A survey of surface energy and mean nearest-neighbour distance in films with (11-20) faces that contain nitrogen

For 16 films with (11-20) faces that contain nitrogen we collect here the surface energy and mean nearest-neighbour distance, obtained from calculations with SevenNet-0 in SevenNet 0.13.0.

```
crystal,crystal structure,film,surface energy (J/m²),mean nearest-neighbour distance (Å)
TiNbN2(11-20),P-6m2,4.4 Å,2.4,2.029
ZrHfTiN3(11-20),P3m1,7.8 Å,2.2,2.103
TiNb3N4(11-20),P-6m2,5.9 Å,2.2,2.073
HfTaCN(11-20),R3m,6.3 Å,2.2,2.103
TaN(11-20),WC type,5.9 Å,2.1,2.115
ZrHfNbN3(11-20),P3m1,6.3 Å,1.9,2.112
TaVN2(11-20),P-6m2,7.2 Å,1.8,2.020
TiWN2(11-20),P-3m1,8.6 Å,1.7,2.075
NbMoCN(11-20),P3m1,8.8 Å,1.6,2.120
VCrMo2N4(11-20),P-3m1,5.6 Å,1.5,1.938
WMoN2(11-20),P3m1,5.8 Å,1.1,1.959
ZnSiN2(11-20),R3m,6.2 Å,1.0,1.760
Al5AsP2N2(11-20),R3m,3.6 Å,0.3,2.107
In2AsN(11-20),R3m,7.7 Å,0.2,2.279
In3SbAsN(11-20),P3m1,8.3 Å,0.1,2.445
B4AsPN2(11-20),P3m1,4.4 Å,-0.1,1.658
```

Knowing the surface energy of a crystal here tells us little about its mean nearest-neighbour distance, since the two do not appear to be related in any clear way. Of the crystals in the table, TiNbN2(11-20) has the highest surface energy, at 2.4 J/m², and B4AsPN2(11-20) the lowest, at -0.1 J/m².